What follows is a table of Debye temperature and volume per atom for 15 crystals of space group I4_1/amd, all of it calculated with PET-OMAD-S in UPET.

```
crystal  elastic Debye temperature (K)  volume per atom (Å³)
Sb2Se                            210.1                  27.9
Ge2Sn                            246.3                  26.6
LiAg                             253.0                  15.5
CaWO4                            306.2                  14.9
BaLi4N2                          369.1                  14.6
CaCrO4                           437.7                  13.5
LuAsO4                           406.9                  13.1
ScAsO4                           587.7                  11.7
ZrHfN2                           540.3                  11.6
HfTiC2                           608.3                  11.1
HfSiO4                           591.3                  10.7
WB                               515.1                  10.3
MoB                              683.6                  10.2
ZrCO4                            763.3                   9.3
CrB                              918.1                   8.1
```

The highest Debye temperature in the table belongs to CrB, at 918.1 K, and the lowest to Sb2Se, at 210.1 K. I see a general tendency for the Debye temperature to be lower when the volume per atom is larger. It is a tendency, not a law. The rule does not hold for ScAsO4 compared with WB. Its volume per atom is larger (11.7 Å³ versus 10.3 Å³), but its Debye temperature is higher (587.7 K versus 515.1 K). The Debye temperature decreases step by step as one element moves down its group: CrB 918.1 K, MoB 683.6 K, WB 515.1 K.